The table lists minimum direct gaps for 16 crystals that contain scandium, calculated with SCAN in GPAW. Geometries come from an earlier relaxation with r2SCAN. The mean atomic mass is fixed by the formula and is not a result of the runs.

```
crystal             minimum direct gap (eV)  mean atomic mass (u)
ScInAg2S4 (P2/m)                      1.781                    63
ScTaPb2O6 (P4/mmm)                    2.472                    74
MgSc2C2 (P-6m2)                       0.322                    28
Sc3GaO6 (R3)                          4.990                    30
ScAlBi2O6 (P4/mmm)                    1.260                    59
La2ScTaO7 (Cmmm)                      3.249                    56
ScGa2BN4 (P3m1)                       2.944                    31
YScAl2N4 (P4mm)                       0.643                    30
YScGa2N4 (P4mm)                       0.924                    41
Y2ScAlO6 (P4/mmm)                     2.908                    35
YScGaN3 (Imm2)                        2.047                    41
Y3Sc2AlN6 (Cm)                        0.967                    39
ScAg2SbS4 (P2/m)                      1.222                    64
LaScAl2O6 (P-3m1)                     4.249                    33
Sc2AlBN4 (Pm)                         0.749                    23
YSc5N6 (P4/mmm)                       0.355                    33
```

Sorting by minimum direct gap gives no clear trend in mean atomic mass. The minimum direct gap of Sc3GaO6, 4.990 eV, is the largest in the table. That of MgSc2C2, 0.322 eV, is the smallest. Crystals that contain oxygen (6 of them) average 3.188 eV in minimum direct gap. The others average 1.195 eV.

These calculations do not show whether all of these crystals can be made. Some exist only on paper.